# Computed formation energy and minimum direct gap for a set of crystals of three elements

The table lists the formation energy and minimum direct gap of 15 crystals of three elements. We calculate all values with WC in GPAW.

| crystal | formation energy (eV/atom) | minimum direct gap (eV) |
|---|---|---|
| OsTeSe (Pmn2_1) | -0.1542 | 1.01 |
| In4AsP3 (Amm2) | -0.2109 | 0.26 |
| Al3SbAs2 (P3m1) | -0.3181 | 0.69 |
| In2CdTe4 (I-4) | -0.3186 | 0.77 |
| RuTeSe (Pmn2_1) | -0.4048 | 1.13 |
| CdPbS2 (Pmn2_1) | -0.4962 | 1.44 |
| NaMgSb (P4/nmm) | -0.5294 | 1.17 |
| CaIn2Te4 (I-4) | -0.5738 | 1.31 |
| Zn3CdS4 (P3m1) | -0.7587 | 1.48 |
| Zn6SeS5 (P3m1) | -0.7967 | 1.55 |
| MgCdS2 (P3m1) | -1.0384 | 1.87 |
| Sc3C2Cl (P-3m1) | -1.0850 | 0.39 |
| SiPb2O4 (I4/mmm) | -1.6879 | 2.09 |
| LiBO2 (I-42d) | -2.4493 | 7.37 |
| YTaO4 (Cmmm) | -3.1978 | 2.70 |

- With 7.37 eV, LiBO2 reaches the largest minimum direct gap of the set. In4AsP3 marks the other end with 0.26 eV.
- A higher formation energy mostly goes with a smaller minimum direct gap in this set.
- One exception is CdPbS2: its formation energy is higher than that of Sc3C2Cl (-0.4962 eV/atom against -1.0850 eV/atom), yet its minimum direct gap is larger (1.44 eV against 0.39 eV).